Tabulated density and volume per atom of crystals that contain oxygen

The following table contains calculated values of the density and volume per atom for 9 crystals that contain oxygen. The calculations were performed in MACE with MACE-MPA-0. The mean atomic mass is not a calculated result. It follows directly from the chemical formula.

| crystal | density (g/cm³) | volume per atom (Å³) | mean atomic mass (u) |
|---|---|---|---|
| La2CdSiO6 (P4/mmm) | 6.653 | 12.8 | 51 |
| Mg2SiO4 (P-3m1) | 3.084 | 10.8 | 20 |
| ZrTi3O8 (C222) | 3.984 | 12.6 | 30 |
| Nb2VRuO8 (Immm) | 5.586 | 11.5 | 39 |
| NaTaO3 (Fd-3m) | 5.779 | 14.5 | 50 |
| Ba2Ga2HgO6 (R-3m) | 5.965 | 18.0 | 65 |
| SrZrGa2O6 (R32) | 5.984 | 11.5 | 41 |
| Rb2CO3 (P6_3/mcm) | 3.562 | 17.9 | 38 |
| HfTiSn2O6 (P4/mmm) | 6.962 | 13.4 | 56 |

The density ranges from 3.084 g/cm³ for Mg2SiO4 to 6.962 g/cm³ for HfTiSn2O6. A tendency is apparent: where the density is higher, the mean atomic mass is usually higher as well. This does not hold for La2CdSiO6 and Ba2Ga2HgO6. The density is 6.653 g/cm³ for La2CdSiO6 and 5.965 g/cm³ for Ba2Ga2HgO6, whereas the mean atomic mass is 51 u for La2CdSiO6 and 65 u for Ba2Ga2HgO6, so that the mean atomic mass of La2CdSiO6 is lower. The atoms of Ba2Ga2HgO6 take up more room than those of La2CdSiO6, at 18.0 Å³ per atom compared with 12.8 Å³. This is why Ba2Ga2HgO6 is the less dense of the two even though its atoms are heavier. For Ba2Ga2HgO6 and SrZrGa2O6, the density differs only slightly (5.965 g/cm³ against 5.984 g/cm³), whereas the mean atomic mass differs markedly (65 u against 41 u).